# Calculated band gap and surface energy for films with (100) faces that contain oxygen

The table below lists the band gap and surface energy of 9 films with (100) faces that contain oxygen. All values were calculated with PBE in the unnamed code.

```
crystal,crystal structure,film,band gap (eV),surface energy (J/m²)
TiWO5(100),Pmn2_1,3.8 Å,2.697,0.398
TiNbO4(100),I-4m2,7.8 Å,0.000,0.549
TaVO5(100),Pmn2_1,9.4 Å,1.631,0.549
TiWO4(100),P-42_1m,9.6 Å,0.000,0.760
Sr2TiSnO6(100),I4/m,5.6 Å,2.936,0.785
Ti4O5(100),I4/m,13.3 Å,0.000,1.234
LiSiNO(100),Pca2_1,13.1 Å,3.587,1.520
IrO2(100),rutile,6.8 Å,0.000,1.906
MgZnO2(100),Cmmm,3.9 Å,0.000,2.702
```

For these crystals the band gap and the surface energy appear unrelated, at least in any way that is clear from the table. Among these crystals the surface energy is highest for MgZnO2(100) and lowest for TiWO5(100), with values of 2.702 J/m² and 0.398 J/m². Averaged over the 5 crystals that contain titanium, the surface energy is 0.745 J/m², compared with 1.669 J/m² for the rest.